### Computed change in volume per atom, substitution energy and distance to the site's neighbours for antimony-doped crystals that contain silicon

Each of the 11 antimony-doped crystals that contain silicon below is given with its change in volume per atom, substitution energy and distance to the site's neighbours. These were calculated with PET-OMat-S in UPET 0.3.1.

| crystal | crystal structure | defect | change in volume (%) | substitution energy (eV) | mean distance to neighbours (Å) |
|---|---|---|---|---|---|
| Si | R-3 | Sb-doped, cell of 32 atoms | 2.02 | 0.6 | 2.647 |
| SiGe | P-6m2 | Sb-doped, cell of 36 atoms | 1.81 | 0.6 | 2.634 |
| Ti4Si3Ge | Fmmm | Sb-doped, cell of 32 atoms | 2.31 | 0.9 | 2.887 |
| Si7Ge3 | R3m | Sb-doped, cell of 30 atoms | 1.69 | 0.9 | 2.610 |
| Si2GeSnO8 | Immm | Sb-doped, cell of 48 atoms | -0.37 | 1.0 | 1.981 |
| MoSiGe | I4mm | Sb-doped, cell of 27 atoms | 1.97 | 1.2 | 2.755 |
| InPt5Si | P4/mmm | Sb-doped, cell of 28 atoms | 2.69 | 1.8 | 2.616 |
| WSi2 | I4/mmm | Sb-doped, cell of 27 atoms | 2.66 | 2.6 | 2.717 |
| Si2SnN4 | P2_1/m | Sb-doped, cell of 28 atoms | 3.93 | 5.2 | 1.984 |
| Mg4SiGeO8 | P3m1 | Sb-doped, cell of 28 atoms | 6.34 | 5.2 | 2.362 |
| MgSiO3 | R-3 | Sb-doped, cell of 40 atoms | 4.28 | 6.3 | 2.084 |

A larger change in volume per atom goes with a higher substitution energy in most cases here. Sb-doped Si and Sb-doped Si2GeSnO8 go against this. The change in volume per atom of Sb-doped Si is larger, 2.02 % against -0.37 %. Yet its substitution energy is lower, 0.6 eV against 1.0 eV. Averaged over the 3 crystals that contain oxygen, the substitution energy is 4.2 eV. For the others it is 1.7 eV.

Defect energies are for neutral defects. Atoms are taken from or given to the pure elements.